### Distance to the site's neighbours and maximum gap near the Fermi level in a set of phosphorus-doped crystals

The table below lists the distance to the site's neighbours and maximum gap near the Fermi level of 10 phosphorus-doped crystals, calculated with PBEsol in VASP 6.6.1.

```
crystal	crystal structure	defect	mean distance to neighbours (Å)	max. gap near the Fermi level (eV)
CaC2	C2/c	P-doped, cell of 24 atoms	1.6202	1.2
Ag3AsS3	R3c	P-doped, cell of 28 atoms	2.1570	0.9
ScAl5N6	C2/m	P-doped, cell of 36 atoms	2.2660	2.1
Zn3SeS2	P3m1	P-doped, cell of 24 atoms	2.2950	1.5
BaSi2	Pnma	P-doped, cell of 24 atoms	2.3381	0.6
VAg3Se3S	R3m	P-doped, cell of 32 atoms	2.3556	0.5
MgZnSe2	P3m1	P-doped, −0.8% biaxial strain in the (0001) plane, cell of 36 atoms	2.3723	1.6
MgSe	zinc blende	P-doped, cell of 32 atoms	2.5222	2.2
CeO2	fluorite	P-doped, cell of 24 atoms	2.5229	0.9
Bi2SeO2	I4/mmm	P-doped, cell of 25 atoms	2.5914	0.2
```

The maximum gap near the Fermi level ranges from 0.2 eV for P-doped Bi2SeO2 to 2.2 eV for P-doped MgSe. No clear relation between maximum gap near the Fermi level and distance to the site's neighbours can be seen in this table.